Here are 15 crystals that contain strontium together with their band gap, mean nearest-neighbour distance and density. These values are calculated, not measured: the method is optB88-vdW, and the program is SIESTA 5.4.2.

```
crystal,structure,band gap (eV),mean nearest-neighbour distance (Å),density (g/cm³)
Sr3As2,R-3c,0.980,3.07,3.70
Sr2IN,R-3m,1.926,2.86,4.86
Sr2NCl,R-3m,2.041,2.74,4.05
BaSrZr2S6,P-6m2,0.000,2.74,3.97
SrPd2Ge2,I4/mmm,0.000,2.73,7.18
Sr5CaGeSnO2,Amm2,0.000,2.67,4.56
K2Sr3La2O7,Immm,1.902,2.43,4.67
SrZrO3,cubic perovskite,3.256,2.26,5.21
SrHfO3,cubic perovskite,3.701,2.24,7.39
Sr2TiSnO6,P4/mmm,1.901,2.14,5.57
SrTi2PbO6,P4/mmm,1.861,2.13,6.54
Sr2TiRuO6,P4/mmm,0.000,2.12,5.71
BaSrTi2O6,I4mm,1.803,2.10,5.46
SrZrCo2O6,P4/mmm,0.000,2.01,6.29
SrWO4,I4_1/a,4.206,1.94,6.22
```

A useful pair to look at is SrZrCo2O6 and SrWO4. With a density of 6.29 g/cm³ and 6.22 g/cm³ they are close, yet the band gap is 0.000 eV for SrZrCo2O6 and 4.206 eV for SrWO4. There is no obvious tendency linking density and band gap among these crystals.